Nitrogen vacancies: calculated maximum shift of a host atom, defect formation energy and outward shift of the neighbours

For 8 nitrogen vacancies, the maximum shift of a host atom, defect formation energy and outward shift of the neighbours were calculated with PBE using GPAW and are given below.

| crystal | crystal structure | defect | max. shift of a host atom (Å) | defect formation energy (eV) | mean outward shift of neighbours (Å) |
|---|---|---|---|---|---|
| Sc4AlInN6 | Cmmm | N vacancy (site 1 of 4), cell of 23 atoms | 0.28 | 1.767 | 0.0 |
| Si5GeN8 | R-3m | N vacancy (next to 4 Si), cell of 27 atoms | 0.05 | 4.804 | 0.0 |
| SiGe5N8 | R-3m | N vacancy (next to 4 Ge), cell of 27 atoms | 0.16 | 2.319 | 0.0 |
| Zr2TiN3 | P-3m1 | N vacancy (next to 6 Zr), cell of 23 atoms | 0.04 | 3.210 | 0.0 |
| Ge2SiN4 | R3m | N vacancy (site 3 of 4), cell of 27 atoms | 0.17 | 2.142 | 0.0 |
| ScAlInN3 | P3m1 | N vacancy (next to 3 In and 3 Sc), cell of 23 atoms | 0.07 | 2.492 | 0.0 |
| Mg2SiGeN4 | Pc | N vacancy (site 3 of 4), cell of 31 atoms | 0.13 | 3.851 | 0.0 |
| Si3Ge3N8 | R3 | N vacancy (next to 2 Ge and 1 Si), cell of 27 atoms | 0.28 | 2.914 | -0.1 |

In general, the maximum shift of a host atom is smaller where the defect formation energy is higher. The N vacancy in Si3Ge3N8 does not follow this tendency: its defect formation energy is higher than that of the N vacancy in SiGe5N8 (2.914 eV compared with 2.319 eV), yet its maximum shift of a host atom is larger (0.28 Å compared with 0.16 Å). The defects are neutral, and their energies refer to atoms exchanged with the pure elements.